# Computed densities of selected crystals of space group P2/m

I calculated the densities for 12 crystals of space group P2/m with PBE, using VASP 6.6.1, and list the results below. I did not calculate the mean atomic mass. It follows from the chemical formula.

```
crystal	mean atomic mass (u)	density (g/cm³)
Pb6SeS5	124	7.44
Hf2TiTaN4	80	12.16
Fe2Ni4CuPt	76	10.44
Fe2Ni8PdPt	74	10.27
NbMo3N4	55	8.82
InCu7O4	52	5.86
Y4PClO4	49	4.73
AlSbP2Cl2	47	3.38
LaYF6	43	4.29
Sc3InN4	38	5.32
MgAl5	27	2.53
Li5PCl2	17	1.54
```

Crystals with a higher mean atomic mass mostly have a higher density as well. The tendency does not hold for Pb6SeS5 and Fe2Ni4CuPt. Although Pb6SeS5 has the higher mean atomic mass, 124 u compared with 76 u, its density of 7.44 g/cm³ is lower than the 10.44 g/cm³ of Fe2Ni4CuPt. Density depends only on the mean atomic mass and the volume per atom. Pb6SeS5 has the heavier atoms, but each takes up 27.6 Å³ against 12.0 Å³ in Fe2Ni4CuPt, and that is enough to make Pb6SeS5 the less dense crystal. Averaged over the 3 crystals that contain phosphorus, the density is 3.22 g/cm³. For the rest it is 7.46 g/cm³. I find the largest value of density for Hf2TiTaN4, 12.16 g/cm³, and the smallest for Li5PCl2, 1.54 g/cm³.

PBE usually gives volumes slightly larger than measured, and so densities slightly too low.